This table holds calculated band gap on the k-point mesh and net spin moment per atom for 11 crystals that contain cobalt. The calculations used r2SCAN and were run in VASP. Structures were taken from an earlier relaxation with PBE+U. A gap below 0.1 eV counts as zero.

```json
[
  {"crystal": "Cs2KCo3F9 (P6_3/mmc)", "gap on the k-point mesh (eV)": 1.51, "net moment per atom (μB)": 0.60},
  {"crystal": "Na2CoF4 (P2_1/c)", "gap on the k-point mesh (eV)": 2.00, "net moment per atom (μB)": 0.43},
  {"crystal": "RbCoF3 (P-3m1)", "gap on the k-point mesh (eV)": 1.49, "net moment per atom (μB)": 0.40},
  {"crystal": "Cs2RbCoF5 (P4/mbm)", "gap on the k-point mesh (eV)": 1.99, "net moment per atom (μB)": 0.33},
  {"crystal": "K2LiCo3F12 (C2/m)", "gap on the k-point mesh (eV)": 1.22, "net moment per atom (μB)": 0.22},
  {"crystal": "Co5Cu3O8 (C2/m)", "gap on the k-point mesh (eV)": 0.49, "net moment per atom (μB)": 0.12},
  {"crystal": "Co7BiO12 (Im-3)", "gap on the k-point mesh (eV)": 0.56, "net moment per atom (μB)": 0.10},
  {"crystal": "Co2SO6 (P4_2/mnm)", "gap on the k-point mesh (eV)": 0.62, "net moment per atom (μB)": 0.00},
  {"crystal": "KCoP2O7 (P-1)", "gap on the k-point mesh (eV)": 1.03, "net moment per atom (μB)": 0.00},
  {"crystal": "Ca2CoAsO6 (C2/m)", "gap on the k-point mesh (eV)": 0.64, "net moment per atom (μB)": 0.00},
  {"crystal": "CoSO4F (C2/c)", "gap on the k-point mesh (eV)": 0.82, "net moment per atom (μB)": 0.00}
]
```

The band gap on the k-point mesh and the net spin moment per atom tend to increase together in this table. An exception: KCoP2O7 has a larger band gap on the k-point mesh than Co5Cu3O8 (1.03 eV against 0.49 eV), yet its net spin moment per atom of 0.00 μB is smaller than the 0.12 μB of Co5Cu3O8. Averaged over the 6 crystals that contain oxygen, the net spin moment per atom is 0.04 μB. Over the remaining crystals it is 0.40 μB.